## Table of density of states near the Fermi level and maximum atomic spin moment: crystals that contain cobalt

For 13 crystals that contain cobalt, the following table gives the density of states near the Fermi level and maximum atomic spin moment. All values were calculated with PBE, using the unnamed code. Before these calculations, the structures were relaxed with PBEsol.

| crystal | DOS within 0.2 eV of the Fermi level (states/eV per atom) | max. spin moment of an atom (μB) |
|---|---|---|
| Co2Pt2GePb (P-6m2) | 0.762 | 1.5 |
| FeCo3Ni3Pt (Pmm2) | 0.992 | 2.6 |
| TiCo2Pt2Ge (P-6m2) | 0.752 | 1.2 |
| Fe4CoNi2Pt (P4/mmm) | 0.897 | 2.6 |
| Mn7Co (Cmmm) | 1.526 | 2.1 |
| GaCo2Pt2Ge (P-6m2) | 0.842 | 1.3 |
| Fe5Co2 (C2/m) | 0.673 | 2.6 |
| Fe7Co (Cmmm) | 0.872 | 2.4 |
| Co2SiGe (P2_1/m) | 0.572 | 0.4 |
| FeCo3Ni3Pt (P-4m2) | 0.986 | 2.7 |
| CoMo7 (Cmmm) | 0.839 | 1.4 |
| CoW7 (Cmmm) | 0.684 | 1.4 |
| Co2Pt2SiGe (P-6m2) | 0.659 | 1.0 |

On the whole, the density of states near the Fermi level is higher where the maximum atomic spin moment is larger, though the tendency is not without exceptions. The tendency has exceptions. One is Fe5Co2, which has a larger maximum atomic spin moment than GaCo2Pt2Ge (2.6 μB against 1.3 μB) but a density of states near the Fermi level of 0.673 states/eV per atom, lower than the 0.842 states/eV per atom of GaCo2Pt2Ge.